Crystals that contain germanium: Young's modulus and Poisson's ratio

This table lists Young's modulus and Poisson's ratio for 6 crystals that contain germanium, all calculated with PBE+D3 in SIESTA.

```
crystal	structure	Young's modulus (GPa)	Poisson's ratio
ZnCu2GeSe4	I-42m	62	0.35
ZnCu2GeTe4	I-42m	59	0.34
GeO2	P4_2/mnm	265	0.26
ZnGeAs2	I-42d	97	0.27
Cs2GeF6	Fm-3m	14	0.35
CaMgGe	half-Heusler	68	0.21
```

Crystals with a higher Poisson's ratio mostly have a lower Young's modulus. One exception is ZnCu2GeSe4 against ZnCu2GeTe4: ZnCu2GeSe4 has the higher Poisson's ratio (0.35 versus 0.34), but its Young's modulus is higher, 62 GPa versus 59 GPa. Of all the crystals listed, GeO2 comes out with the highest Young's modulus, 265 GPa, while Cs2GeF6 has the lowest, 14 GPa.